**Crystals of space group P-6m2: calculated maximum zone-centre phonon frequency without LO shift, mean nearest-neighbour distance and density of states near the Fermi level**

The table lists the maximum zone-centre phonon frequency without LO shift, mean nearest-neighbour distance and density of states near the Fermi level of 17 crystals of space group P-6m2, which we calculate with PBE in VASP.

| crystal | max. phonon at Γ, no LO shift (cm⁻¹) | mean nearest-neighbour distance (Å) | DOS within 0.2 eV of the Fermi level (states/eV per atom) |
|---|---|---|---|
| BaPtSb | 165.4 | 2.9850 | 0.665 |
| Cd2BiCl | 130.4 | 2.9248 | 0.269 |
| WMoSb2 | 233.9 | 2.7443 | 0.515 |
| AlSi3 | 288.6 | 2.7264 | 0.387 |
| TaCdSe2 | 268.1 | 2.7107 | 0.607 |
| Al2CuAg | 275.1 | 2.6338 | 0.251 |
| Cd2AsF | 230.9 | 2.6324 | 0.126 |
| ZrWGe2 | 261.6 | 2.5923 | 0.919 |
| Ti2PBr | 369.1 | 2.5434 | 0.623 |
| Ni2SbAs | 269.4 | 2.4941 | 0.558 |
| Ni2PI | 299.3 | 2.4515 | 0.821 |
| Cr2AsP | 325.1 | 2.4444 | 0.650 |
| Ti2NCl | 443.1 | 2.2709 | 0.504 |
| In2CO | 440.4 | 2.2614 | 0.137 |
| Ga2CO | 500.0 | 2.0371 | 0.100 |
| MgCuO2 | 522.5 | 2.0320 | 0.468 |
| BeSiN2 | 1023.1 | 1.6905 | 0.109 |

The maximum zone-centre phonon frequency without LO shift ranges from 130.4 cm⁻¹ for Cd2BiCl to 1023.1 cm⁻¹ for BeSiN2. As a tendency, the table pairs a higher maximum zone-centre phonon frequency without LO shift with a smaller mean nearest-neighbour distance. AlSi3 and ZrWGe2 go against this tendency: AlSi3 has the higher maximum zone-centre phonon frequency without LO shift (288.6 cm⁻¹ against 261.6 cm⁻¹), yet its mean nearest-neighbour distance is larger, 2.7264 Å against 2.5923 Å.